A table of crystals of three elements with density, maximum zone-centre phonon frequency without LO shift and minimum optical phonon frequency

The density, maximum zone-centre phonon frequency without LO shift and minimum optical phonon frequency below are computed values. We got them with PET-OMat-S in UPET, for 11 crystals of three elements.

| crystal | structure | density (g/cm³) | max. phonon at Γ, no LO shift (cm⁻¹) | min. optical phonon at Γ (cm⁻¹) |
|---|---|---|---|---|
| ScInS2 | P6_3/mmc | 4.077 | 347.2 | 32.8 |
| ZrCoH2 | Cmmm | 7.168 | 1379.7 | -469.9 |
| ScTaS2 | P-6m2 | 6.004 | 392.5 | -58.2 |
| TlIr2Pb2 | P-3m1 | 14.739 | 124.8 | 47.1 |
| PdPt2Si | P2_1/m | 13.234 | 383.2 | 55.0 |
| Zn3SnSe4 | P4/mmm | 6.066 | 168.7 | -87.9 |
| FeNi6Pt | Fm-3m | 10.777 | 286.4 | 106.7 |
| AlGa2P3 | I-4m2 | 3.439 | 436.7 | 96.3 |
| TiZnSn | P6_3/mmc | 7.095 | 186.7 | 58.1 |
| TiAl6Mo | C2/m | 4.116 | 364.8 | 166.3 |
| Cu2SO | R-3m | 6.181 | 311.8 | -155.8 |

The minimum optical phonon frequency doesn't tell you much about the density here. They aren't related in any clear way. For the minimum optical phonon frequency, the two ends are TiAl6Mo at 166.3 cm⁻¹ and ZrCoH2 at -469.9 cm⁻¹. A quick word on the phonon table. We write imaginary frequencies as negative numbers. If you see one, the structure is not stable as it stands.